Results for films with (010) faces: density of states near the Fermi level and work function

For 11 films with (010) faces, density of states near the Fermi level and work function were calculated with PBEsol in Quantum ESPRESSO and are given in the table.

```
crystal,crystal structure,film,DOS within 0.2 eV of the Fermi level (states/eV per atom),work function (eV)
TiNbMo2(010),–,"9 Å, Nb at the surface",0.965,4.77
AgAu2(010),Immm,8.2 Å,0.291,4.88
Li2RuSb2(010),Cmcm,14.0 Å,0.429,3.90
CoTe2(010),Pnnm,9.3 Å,0.641,4.80
TaNbW2Mo2(010),Amm2,9.0 Å,0.724,4.69
Pd5PtGe3(010),Amm2,5.8 Å,0.322,4.71
AlIn3Pt2(010),Cmmm,6.3 Å,0.500,4.53
GeSn2Pb3(010),Imm2,7.0 Å,0.632,4.50
CoNiSi2(010),Pmc2_1,11.5 Å,0.493,4.26
Ta3Mo2(010),Fmmm,4.6 Å,1.318,4.69
AgPt2Ir(010),–,"8 Å, Ag at the surface",1.096,5.01
```

- At the top of the range in density of states near the Fermi level stood Ta3Mo2(010) with 1.318 states/eV per atom, and at the bottom AgAu2(010) with 0.291 states/eV per atom.
- Across these crystals, the work function showed no clear dependence on the density of states near the Fermi level.
- A mean density of states near the Fermi level of 1.002 states/eV per atom was found for the 3 crystals that contain molybdenum, and of 0.550 states/eV per atom for the others.